Computed band gap and mean nearest-neighbour distance for crystals that contain oxygen

Here we summarize rev-vdW-DF2 calculations in VASP of the band gap and mean nearest-neighbour distance for 13 crystals that contain oxygen.

```
crystal            band gap (eV)  mean nearest-neighbour distance (Å)
MoTeO6 (Amm2)               0.00                                 1.85
ZnGeO2 (Cmc2_1)             1.31                                 1.91
ScFeO3 (P4mm)               0.62                                 1.94
GeO (Pbcm)                  2.23                                 1.95
AuO2 (Fmmm)                 0.00                                 1.97
NbWO4 (I-4m2)               0.00                                 2.00
ZrHfO4 (P-4m2)              4.25                                 2.07
MnBiSO2 (Pmm2)              0.00                                 2.16
CuGe2Pb3O6 (P4mm)           0.00                                 2.16
ZnSnPb2O4 (I4mm)            1.20                                 2.19
PbO (wurtzite)              1.76                                 2.36
GeSnI2O2 (P4mm)             0.00                                 2.59
BiIO (P4/nmm)               1.49                                 2.70
```

A similar mean nearest-neighbour distance does not mean a similar band gap. For GeO and AuO2 the mean nearest-neighbour distance is 1.95 Å and 1.97 Å, but the band gap is 2.23 eV and 0.00 eV. In this table there is no clear relation between the mean nearest-neighbour distance and the band gap.